**Results for silver-doped crystals, distance to the site's neighbours, substitution energy and change in volume per atom**

Below are the distance to the site's neighbours, substitution energy and change in volume per atom for 11 silver-doped crystals, calculated with PBEsol as implemented in Quantum ESPRESSO 7.5.

| crystal | crystal structure | defect | mean distance to neighbours (Å) | substitution energy (eV) | change in volume (%) |
|---|---|---|---|---|---|
| MoN | P6_3/mmc | Ag-doped, cell of 32 atoms | 2.3023 | 4.438 | 1.4 |
| AlCoCu | half-Heusler | Ag-doped, cell of 24 atoms | 2.5204 | 0.839 | 2.5 |
| Ni3Si | Cu3Au type | Ag-doped, cell of 32 atoms | 2.5354 | 1.757 | 2.1 |
| Na2Ta4O11 | R-3c | Ag-doped, cell of 34 atoms | 2.6268 | 3.534 | 0.1 |
| TiAlRu2 | Heusler | Ag-doped, cell of 32 atoms | 2.6884 | 0.531 | 0.8 |
| AuPt3 | Cmmm | Ag-doped, cell of 32 atoms | 2.7868 | −0.190 | −0.2 |
| Ta3Ru | P4/mmm | Ag-doped, cell of 32 atoms | 2.7876 | 2.314 | 0.7 |
| Ti3Au | Pm-3n | Ag-doped, cell of 32 atoms | 2.8327 | 1.489 | 0.2 |
| SrMgSe2 | R-3m | Ag-doped, −1.5% biaxial strain in the (0001) plane, cell of 28 atoms | 2.8908 | 4.517 | −1.1 |
| LaInAu | P-62m | Ag-doped, cell of 27 atoms | 2.9806 | 0.782 | 0.2 |
| CaHg | CsCl type | Ag-doped, cell of 32 atoms | 3.2018 | 0.683 | −0.5 |

- Crystals with a larger distance to the site's neighbours tend to have a smaller change in volume per atom, though the trend is not strict.
- This does not hold for Ag-doped Ta3Ru and Ag-doped Na2Ta4O11: the distance to the site's neighbours of Ag-doped Ta3Ru is larger (2.7876 Å compared with 2.6268 Å), but its change in volume per atom is larger, 0.7 % against 0.1 %.
- Of all the entries, Ag-doped AlCoCu shows the largest change in volume per atom (2.5 %) and Ag-doped SrMgSe2 the smallest (−1.1 %).